# A table of crystals of space group P-3m1 and their mean nearest-neighbour distance and density

The table lists 13 crystals of space group P-3m1. For each one it gives the mean nearest-neighbour distance and density. All values were calculated with PBE+D3(BJ) in VASP.

```json
[
  {"crystal": "Mg2H2O3", "mean nearest-neighbour distance (Å)": 1.448, "density (g/cm³)": 2.785},
  {"crystal": "Hf3SnO8", "mean nearest-neighbour distance (Å)": 2.103, "density (g/cm³)": 7.807},
  {"crystal": "Cu2Au2O5", "mean nearest-neighbour distance (Å)": 2.148, "density (g/cm³)": 9.901},
  {"crystal": "VSeS", "mean nearest-neighbour distance (Å)": 2.384, "density (g/cm³)": 5.001},
  {"crystal": "Sc2SeS2", "mean nearest-neighbour distance (Å)": 2.453, "density (g/cm³)": 2.861},
  {"crystal": "Ta2ZnS4", "mean nearest-neighbour distance (Å)": 2.474, "density (g/cm³)": 7.818},
  {"crystal": "PSe", "mean nearest-neighbour distance (Å)": 2.509, "density (g/cm³)": 4.734},
  {"crystal": "Re2TeSe3", "mean nearest-neighbour distance (Å)": 2.555, "density (g/cm³)": 10.117},
  {"crystal": "HfTi4Se10", "mean nearest-neighbour distance (Å)": 2.568, "density (g/cm³)": 6.054},
  {"crystal": "Hf3Te2Se4", "mean nearest-neighbour distance (Å)": 2.734, "density (g/cm³)": 7.982},
  {"crystal": "Ti3TaTe8", "mean nearest-neighbour distance (Å)": 2.757, "density (g/cm³)": 7.397},
  {"crystal": "Zn2Ga2Te5", "mean nearest-neighbour distance (Å)": 2.799, "density (g/cm³)": 6.854},
  {"crystal": "Ga4PbTe7", "mean nearest-neighbour distance (Å)": 2.858, "density (g/cm³)": 7.095}
]
```

At the top for mean nearest-neighbour distance stands Ga4PbTe7, with 2.858 Å. At the bottom stands Mg2H2O3, with 1.448 Å. The density and the mean nearest-neighbour distance vary here without a clear connection.